Point defects in crystals that contain niobium: maximum atomic spin moment and maximum gap near the Fermi level

For 17 point defects in crystals that contain niobium, we calculated the maximum atomic spin moment and maximum gap near the Fermi level. The calculations used HSE06 and were carried out in VASP. A separate method, r2SCAN, was used to relax the structures first.

| crystal | crystal structure | defect | max. spin moment of an atom (μB) | max. gap near the Fermi level (eV) |
|---|---|---|---|---|
| KNbO3 | Amm2 | Sn-doped, cell of 40 atoms | 0.07 | 3.4 |
| LaNbO4 | C2/c | Sr-doped, cell of 24 atoms | 0.11 | 5.4 |
| Ba2LaNbO6 | C2/m | 25% Sn | 0.13 | 4.2 |
| NbInO4 | P2/c | Cd-doped, cell of 24 atoms | 0.19 | 4.2 |
| Ba3Nb2O8 | R-3m | Sn-doped, cell of 26 atoms | 0.30 | 4.4 |
| LaYNb2O8 | C2 | 25% Zr | 0.34 | 4.4 |
| Lu2TaNbO8 | P2 | Lu vacancy (site 2 of 2), cell of 23 atoms | 0.47 | 2.4 |
| Ba3MgTaNbO9 | P3m1 | Ba vacancy (site 1 of 3), cell of 29 atoms | 0.54 | 3.4 |
| NbAlO4 | Pbcn | N-doped, cell of 48 atoms | 0.57 | 2.7 |
| TaNbO5 | P2_1/m | 10% N | 0.57 | 0.5 |
| NbAsO5 | P4/nmm | Mo-doped, cell of 28 atoms | 0.60 | 3.1 |
| NbPO5 | P4/nmm | Sn-doped, cell of 28 atoms | 0.74 | 3.3 |
| LiNbO2 | P6_3/mmc | 25% Ti | 0.85 | 2.3 |
| LiNbO3 | R3c | Ir-doped, cell of 40 atoms | 1.21 | 1.4 |
| BaNaZrNbO6 | F-43m | O interstitial, cell of 31 atoms | 1.29 | 2.5 |
| Y2TaNbO8 | C2 | Nb-on-Y antisite (site 1 of 2), cell of 24 atoms | 1.64 | 2.9 |
| ScNbSi2O8 | I-4m2 | Fe-doped, cell of 36 atoms | 3.43 | 2.2 |

- The maximum atomic spin moment is largest for Fe-doped ScNbSi2O8 (3.43 μB) and smallest for Sn-doped KNbO3 (0.07 μB).
- As a rule, the maximum atomic spin moment is smaller where the maximum gap near the Fermi level is larger.
- Compare the Nb-on-Y antisite in Y2TaNbO8 with TaNbO5 with 10% N. The maximum gap near the Fermi level is 2.9 eV for the Nb-on-Y antisite in Y2TaNbO8 and 0.5 eV for TaNbO5 with 10% N. The maximum atomic spin moment is 1.64 μB for the Nb-on-Y antisite in Y2TaNbO8 and 0.57 μB for TaNbO5 with 10% N. So the Nb-on-Y antisite in Y2TaNbO8 has the larger maximum gap near the Fermi level but the larger maximum atomic spin moment.
- Sn-doped NbPO5 and the Lu vacancy in Lu2TaNbO8 likewise do not fit. The maximum gap near the Fermi level of Sn-doped NbPO5 (3.3 eV) is larger than that of the Lu vacancy in Lu2TaNbO8 (2.4 eV). The maximum atomic spin moment of Sn-doped NbPO5 (0.74 μB) is nevertheless larger than that of the Lu vacancy in Lu2TaNbO8 (0.47 μB).